### Calculated band gap and effective hole mass for crystals that contain cadmium

In this example, GPAW and rSCAN were used to calculate the band gap and effective hole mass for 6 crystals that contain cadmium, and the results are collected in the table below. For the geometry, the structures were taken as relaxed earlier with PBEsol. Strictly speaking, the mean atomic mass is not a result of these calculations but a value that follows from the formula.

```
crystal	structure	mean atomic mass (u)	band gap (eV)	hole mass (mₑ)
BeCdSeS	P3m1	58.11	2.40	0.51
MgCdTe2	P-4m2	97.98	2.03	0.33
MgZnCd2Te4	Pmm2	103.11	1.72	0.28
MgZnCd2Te4	P3m1	103.11	1.52	0.30
ZnCdTe2	P-4m2	108.25	1.41	0.22
CdSe	zinc blende	95.69	1.03	0.23
```

Next, compare effective hole mass and band gap. In this table, a larger effective hole mass usually goes along with a larger band gap. Looking closely, MgZnCd2Te4 (P3m1) and MgZnCd2Te4 (Pmm2) do not fit the pattern. The effective hole mass is 0.30 mₑ for MgZnCd2Te4 (P3m1) and 0.28 mₑ for MgZnCd2Te4 (Pmm2), while the band gap is 1.52 eV for MgZnCd2Te4 (P3m1) and 1.72 eV for MgZnCd2Te4 (Pmm2), so the band gap of MgZnCd2Te4 (P3m1) is smaller. Of the crystals listed, 3 contain zinc. Their mean effective hole mass is 0.27 mₑ, while the others have a mean of 0.36 mₑ.